Using VASP with G0W0@PBEsol, the minimum direct gaps were computed for 10 crystals of space group Pm. The table below summarises the results. These calculations were based on structures that had earlier been relaxed with PBE. The mean atomic mass given in the table was not a result of the calculations but followed from the chemical formula.

| crystal | mean atomic mass (u) | minimum direct gap (eV) |
|---|---|---|
| Ga3AlAs4 | 67 | 1.0 |
| BaTiSO2 | 50 | 3.5 |
| Al2GaSb2As | 74 | 1.0 |
| GaAl3N4 | 26 | 4.8 |
| WSnO5 | 55 | 2.6 |
| Al3BN4 | 18 | 5.8 |
| Al2In2SbAs2P | 73 | 0.8 |
| Al3InN4 | 31 | 3.2 |
| TaSbO5 | 55 | 3.4 |
| AlGa2InP4 | 51 | 1.9 |

The largest minimum direct gap in the table was that of Al3BN4 (5.8 eV), and the smallest was that of Al2In2SbAs2P (0.8 eV). Crystals with a higher mean atomic mass tended to have a smaller minimum direct gap. One exception was TaSbO5, whose mean atomic mass of 55 u was higher than the 51 u of AlGa2InP4, while its minimum direct gap, 3.4 eV, was larger than that of AlGa2InP4, 1.9 eV. A mean minimum direct gap of 0.9 eV was found for the 3 crystals that contain arsenic, against 3.6 eV for the rest.

It should be kept in mind that calculations of this kind did not establish that each crystal could be prepared, and some existed only in theory.